Densities of states near the Fermi level across crystals that contain silicon

GPAW calculations at the PBEsol level gave the densities of states near the Fermi level of the 8 crystals that contain silicon listed here. Structure relaxation was done separately, with PBE. The column for mean atomic mass is derived from the formula alone.

| crystal | structure | DOS within 0.2 eV of the Fermi level (states/eV per atom) | mean atomic mass (u) |
|---|---|---|---|
| SiGe3Pb4 | Pm | 0.359 | 134 |
| Pt2SiGe | Pmma | 0.183 | 123 |
| Si2Bi2O | I4/mmm | 0.364 | 98 |
| PdPtSi2 | Pmc2_1 | 0.248 | 89 |
| HfNbSi4 | F222 | 0.227 | 64 |
| ZrTiNb2Si4 | Pmm2 | 0.567 | 55 |
| CoNiSi2 | Pmc2_1 | 0.336 | 43 |
| Si3GeSnC3 | Pmm2 | 0.157 | 39 |

There is no evident relation between mean atomic mass and density of states near the Fermi level in these data.